# Calculated defect formation energy, gap between filled and empty levels, outward shift of the neighbours and maximum shift of a host atom for point defects in crystals that contain oxygen

This page collects calculated values of defect formation energy, gap between filled and empty levels, outward shift of the neighbours and maximum shift of a host atom for 6 point defects in crystals that contain oxygen. All calculations were carried out in VASP with r2SCAN+rVV10.

```
crystal,crystal structure,defect,defect formation energy (eV),gap between filled and empty levels (eV),mean outward shift of neighbours (Å),max. shift of a host atom (Å)
CrClO,Pmmn,"O vacancy, cell of 23 atoms",5.40,0.92,0.0,0.06
Hf2SiSnO8,I-4m2,"Hf vacancy (8-fold site), cell of 23 atoms",19.44,1.44,0.3,0.40
NiH2O2,P-3m1,"H vacancy, cell of 44 atoms",1.65,0.00,0.0,0.45
CdH2O2,P-3m1,"H vacancy, cell of 29 atoms",2.95,0.22,0.0,0.37
MgO,rock salt,"Mg vacancy, cell of 31 atoms",3.21,0.00,0.1,0.09
GeSnO2,P4/nmm,"Ge vacancy, cell of 31 atoms",0.84,0.00,0.2,0.23
```

Taken as a whole, the entries with a higher defect formation energy also show a larger gap between filled and empty levels in most cases. One departure concerns the Mg vacancy in MgO and the H vacancy in CdH2O2. The defect formation energy is 3.21 eV for the Mg vacancy in MgO and 2.95 eV for the H vacancy in CdH2O2, while the gap between filled and empty levels is 0.00 eV and 0.22 eV respectively, so the gap between filled and empty levels of the Mg vacancy in MgO is smaller despite the higher defect formation energy.

The defects are neutral, and their energies refer to atoms exchanged with the pure elements.